The outward shift of the neighbours, maximum shift of a host atom and maximum gap near the Fermi level of 9 point defects in crystals that contain antimony are given below. These values come from calculations with PBE in GPAW.

| crystal | crystal structure | defect | mean outward shift of neighbours (Å) | max. shift of a host atom (Å) | max. gap near the Fermi level (eV) |
|---|---|---|---|---|---|
| Cs3SbAsI9 | P3m1 | Cs vacancy (site 2 of 3), cell of 27 atoms | 0.024 | 0.1 | 1.507 |
| BiSbTe3 | – | Bi vacancy, sheet, cell of 19 atoms | 0.055 | 1.7 | 0.774 |
| SnBiSbTe4 | – | Bi-on-Sb antisite, sheet, cell of 28 atoms | 0.056 | 0.1 | 0.742 |
| Al2SbP | R3m | Sb-on-Al antisite (next to 3 P and 1 Sb), cell of 28 atoms | 0.253 | 0.3 | 0.583 |
| Bi3SbTe3Se3 | – | Se vacancy (next to 3 Bi), sheet, cell of 19 atoms | −0.073 | 0.4 | 0.444 |
| Sb4Te5Se | – | Se-on-Sb antisite (next to 1 Se and 5 Te), sheet, cell of 20 atoms | 0.113 | 0.8 | 0.370 |
| GeSb2Te3Se | – | Ge-on-Te antisite (next to 3 Ge and 3 Sb), sheet, cell of 28 atoms | −0.187 | 0.2 | 0.350 |
| GeSb2Te2Se2 | – | Se vacancy (6-fold site), sheet, cell of 27 atoms | −0.014 | 0.2 | 0.256 |
| B4SbP3 | P-43m | P-on-B antisite, cell of 32 atoms | 0.262 | 0.3 | 0.244 |

Of all the crystals, the P-on-B antisite in B4SbP3 has the largest outward shift of the neighbours, with 0.262 Å. At the other end stands the Ge-on-Te antisite in GeSb2Te3Se, with −0.187 Å. Now we compare the outward shift of the neighbours with the maximum shift of a host atom. In this table, no clear relation between them can be seen. Of the crystals in the table, 6 contain tellurium. Their average outward shift of the neighbours is −0.008 Å. For the remaining crystals the average is 0.180 Å.